The following 10 crystals that contain boron are listed with their maximum atomic spin moment and band gap on the k-point mesh, as calculated in VASP with PBE+U. Gaps under 0.1 eV are given as zero. Mean atomic mass is fixed by the formula and is not a calculated quantity.

| crystal | max. spin moment of an atom (μB) | gap on the k-point mesh (eV) | mean atomic mass (u) |
|---|---|---|---|
| Gd3Ru6Sn2B2 (P-62m) | 6.92 | 0.0 | 102.9 |
| GdIr3SiB3 (P6_3/m) | 6.87 | 0.0 | 99.3 |
| GdBO3 (C2/c) | 6.84 | 5.0 | 43.2 |
| BaMn2B2O7 (P1) | 3.96 | 0.7 | 31.7 |
| Fe2BO4 (Pnma) | 4.30 | 1.1 | 26.6 |
| LaCr3B4O12 (R32) | 2.94 | 2.9 | 26.5 |
| RbMnB3F12 (Cm) | 4.70 | 5.9 | 23.6 |
| Sr2CoB6O12 (R-3) | 2.76 | 3.4 | 23.4 |
| CaMnB3O7 (Cmme) | 3.88 | 0.8 | 20.0 |
| Cr3AlB6O15 (R3) | 2.93 | 3.5 | 19.5 |

- The maximum atomic spin moment of Gd3Ru6Sn2B2, 6.92 μB, is the largest in the table. That of Sr2CoB6O12, 2.76 μB, is the smallest.
- Maximum atomic spin moment and mean atomic mass tend to rise together: where maximum atomic spin moment is larger, mean atomic mass is mostly higher.
- Compare RbMnB3F12 and BaMn2B2O7: maximum atomic spin moment 4.70 μB against 3.96 μB, mean atomic mass 23.6 u against 31.7 u. Here the larger maximum atomic spin moment comes with a mean atomic mass that is lower.
- Mean maximum atomic spin moment: 6.88 μB for the 3 crystals that contain gadolinium, 3.64 μB for the rest.